Crystals of space group I4/mmm: calculated net spin moment per atom and degree of spin polarisation near the Fermi level

The net spin moment per atom and degree of spin polarisation near the Fermi level given below for 8 crystals of space group I4/mmm come from calculations with WC in FLEUR. All structures were relaxed with r2SCAN before these calculations. The mean atomic mass is not a result of the calculations but follows directly from the formula.

| crystal | net moment per atom (μB) | degree of spin polarisation (%) | mean atomic mass (u) |
|---|---|---|---|
| Fe2PdPt5 | 1.07 | 40.28 | 149 |
| Fe2NiPt5 | 1.12 | 50.26 | 143 |
| MnCo5Pt2 | 1.56 | 41.53 | 92 |
| MnCo5Pd2 | 1.59 | 59.30 | 70 |
| FeCo2Pd | 1.62 | 70.59 | 70 |
| LuMn2Si2 | 0.71 | 4.93 | 68 |
| KFe2As2 | 0.46 | 21.71 | 60 |
| MnCo5Ni2 | 1.53 | 34.05 | 58 |

The degree of spin polarisation near the Fermi level and the net spin moment per atom broadly rise together: a higher degree of spin polarisation near the Fermi level usually comes with a larger net spin moment per atom. Fe2PdPt5 and MnCo5Ni2 go against this tendency: with a degree of spin polarisation near the Fermi level of 40.28 %, Fe2PdPt5 exceeds MnCo5Ni2 (34.05 %) in this respect, yet its net spin moment per atom, 1.07 μB, is smaller than that of MnCo5Ni2, 1.53 μB. Of all the crystals listed, FeCo2Pd has the highest degree of spin polarisation near the Fermi level (70.59 %) and LuMn2Si2 the lowest (4.93 %).